## Maximum shift of a host atom, defect formation energy and density of states near the Fermi level for a set of point defects in crystals that contain palladium

The table lists 15 point defects in crystals that contain palladium together with their maximum shift of a host atom, defect formation energy and density of states near the Fermi level, calculated with PBEsol in VASP 6.6.1.

| crystal | crystal structure | defect | max. shift of a host atom (Å) | defect formation energy (eV) | DOS within 0.4 eV of the Fermi level (states/eV per atom) |
|---|---|---|---|---|---|
| TiPd2WSi4 | P4/mmm | Ti-on-Pd antisite (next to 2 Pd, 8 Si and 4 W), cell of 32 atoms | 0.19 | 0.8 | 0.6 |
| PdSe2 | Pa-3 | Pd-on-Se antisite, cell of 24 atoms | 0.23 | 0.5 | 0.6 |
| MnPd | CsCl type | Mn vacancy, cell of 31 atoms | 0.08 | 0.9 | 0.6 |
| SrPd2Ge2 | I4/mmm | H interstitial, cell of 26 atoms | 0.10 | 0.3 | 0.5 |
| PdTe | NiAs type | Te-on-Pd antisite, cell of 32 atoms | 0.21 | 1.3 | 0.5 |
| BaPd2TeC | P4mm | Te vacancy, cell of 29 atoms | 0.31 | 0.9 | 0.5 |
| SrPd2 | cubic Laves | H interstitial, cell of 25 atoms | 0.09 | -0.2 | 0.5 |
| TiPdSi2 | Pmn2_1 | Ti vacancy, cell of 31 atoms | 0.37 | 1.9 | 0.4 |
| PdPtTe2Se2 | P3m1 | Pt vacancy, cell of 23 atoms | 0.21 | 1.8 | 0.4 |
| MgPd | CsCl type | Mg-on-Pd antisite, cell of 32 atoms | 0.10 | 0.0 | 0.4 |
| AlPd6BBi | P-6 | Pd vacancy (10-fold site), cell of 26 atoms | 0.27 | 1.5 | 0.4 |
| ZnAl4Pd | R-3m | Pd-on-Zn antisite, cell of 24 atoms | 0.04 | -2.0 | 0.3 |
| BaPd2 | cubic Laves | Pd vacancy, cell of 23 atoms | 0.05 | 0.7 | 0.3 |
| LiGa2Pd | Heusler | Pd-on-Ga antisite, cell of 32 atoms | 0.12 | -0.2 | 0.3 |
| Ga7Pd3 | Im-3m | Ga-on-Pd antisite, cell of 40 atoms | 0.17 | 0.2 | 0.2 |

A higher defect formation energy goes, as a rule, with a larger maximum shift of a host atom. An exception is the Mn vacancy in MnPd compared with the Ga-on-Pd antisite in Ga7Pd3. Although the Mn vacancy in MnPd has the higher defect formation energy, 0.9 eV against 0.2 eV, its maximum shift of a host atom of 0.08 Å is smaller than the 0.17 Å of the Ga-on-Pd antisite in Ga7Pd3. A further exception is the Pd vacancy in BaPd2, whose defect formation energy of 0.7 eV is higher than the -0.2 eV of the Pd-on-Ga antisite in LiGa2Pd, while its maximum shift of a host atom of 0.05 Å is smaller than that of the Pd-on-Ga antisite in LiGa2Pd (0.12 Å). Of all crystals listed, the Ti vacancy in TiPdSi2 has the largest maximum shift of a host atom (0.37 Å) and the Pd-on-Zn antisite in ZnAl4Pd the smallest (0.04 Å). Only neutral defects are treated, and the pure elements serve as the source and sink of the exchanged atoms.